# Computed mean nearest-neighbour distance, density and formation energy of crystals of three elements

This data set lists the mean nearest-neighbour distance, density and formation energy of 9 crystals of three elements, all calculated with PBEsol in GPAW 26.7.0.

\begin{tabular}{lrrr}
\hline
crystal & mean nearest-neighbour distance (Å) & density (g/cm³) & formation energy (eV/atom) \\
\hline
Ga2InAs3 (C222\_1) & 2.49 & 5.390 & -0.266 \\
Sc2PBr (P4/mmm) & 2.86 & 4.634 & -1.024 \\
Ti3AlCu4 (Im-3m) & 2.61 & 6.413 & -0.113 \\
Si3GeSn3 (Cm) & 2.47 & 4.676 & 0.099 \\
BiTeSe (C2/m) & 2.82 & 7.370 & -0.204 \\
Ag2PdH4 (I4/mmm) & 1.85 & 7.648 & 0.131 \\
Al2SiO5 (Cmcm) & 1.79 & 3.577 & -2.887 \\
Pd2NCl (P-4m2) & 2.12 & 7.269 & 0.185 \\
NiPO3 (R3m) & 1.73 & 4.022 & -1.003 \\
\hline
\end{tabular}

Ag2PdH4 has the highest density in this set, 7.648 g/cm³, while Al2SiO5 has the lowest, 3.577 g/cm³. As a general tendency, the density is higher where the formation energy is higher. Si3GeSn3 and BiTeSe go against this tendency. The formation energy of Si3GeSn3 (0.099 eV/atom) is higher than that of BiTeSe (-0.204 eV/atom), yet its density (4.676 g/cm³) is lower than the density of BiTeSe (7.370 g/cm³).